Lattice parameter a and longitudinal speed of sound for a set of crystals of space group P3m1 that contain arsenic

The table lists the lattice parameter a and longitudinal speed of sound of 12 crystals of space group P3m1 that contain arsenic. All values were calculated with PBEsol in VASP 6.6.1. Some of the crystals listed here exist only on paper. The calculations did not establish whether each of them can be made.

```
crystal,a (Å),longitudinal speed of sound (km/s)
NaLi5As2,4.407,5.113
AlGa2Sb2As,4.239,4.506
AlIn3As4,4.222,4.251
GaIn5As3P3,4.171,4.444
AlGaSbAs,4.163,4.612
Ga3SbAs2,4.116,4.507
Al2Ga2SbAs3,4.081,4.916
Al6As5P,3.993,6.070
Ga6As5P,3.964,5.073
B3SbAsP,3.431,7.534
GaB5As3P3,3.348,7.512
B3AsPN,3.090,8.645
```

At the two ends of the range of longitudinal speed of sound stood B3AsPN with 8.645 km/s and AlIn3As4 with 4.251 km/s. Where the lattice parameter a was larger, the longitudinal speed of sound was mostly lower. An example that did not follow was NaLi5As2 against Ga3SbAs2. The lattice parameter a was 4.407 Å for NaLi5As2 and 4.116 Å for Ga3SbAs2, yet the longitudinal speed of sound of NaLi5As2 (5.113 km/s) was higher than that of Ga3SbAs2 (4.507 km/s).